Calculations with SCAN, carried out in VASP, give the maximum atomic spin moments of the 15 crystals of two elements listed below. The crystal structures had been relaxed beforehand with PBEsol. As for the mean atomic mass, it follows from the formula rather than from the calculations.

```
crystal	structure	max. spin moment of an atom (μB)	mean atomic mass (u)
MnPt3	Cu3Au type	4.0	160.0
CoRh	WC type	2.1	80.9
CoRu	R-3m	1.9	80.0
LaCo5	P6/mmm	1.7	72.3
Co3Pd	P4/mmm	2.0	70.8
Ni3Pd	P4/mmm	0.8	70.6
Cr2Se3	R-3	2.9	68.2
VSe	rock salt	2.6	65.0
VSe	wurtzite	2.7	65.0
ZnCo	WC type	1.8	62.2
CoCu	WC type	1.8	61.2
CoCu	CsCl type	1.8	61.2
FeNi3	Pmmm	3.0	58.0
CoO	R-3m	2.5	37.5
VO2	I4_1/amd	1.1	27.6
```

Judging from these values, maximum atomic spin moment and mean atomic mass are not related in any evident manner. Among these crystals, the largest maximum atomic spin moment belongs to MnPt3 (4.0 μB) and the smallest maximum atomic spin moment to Ni3Pd (0.8 μB).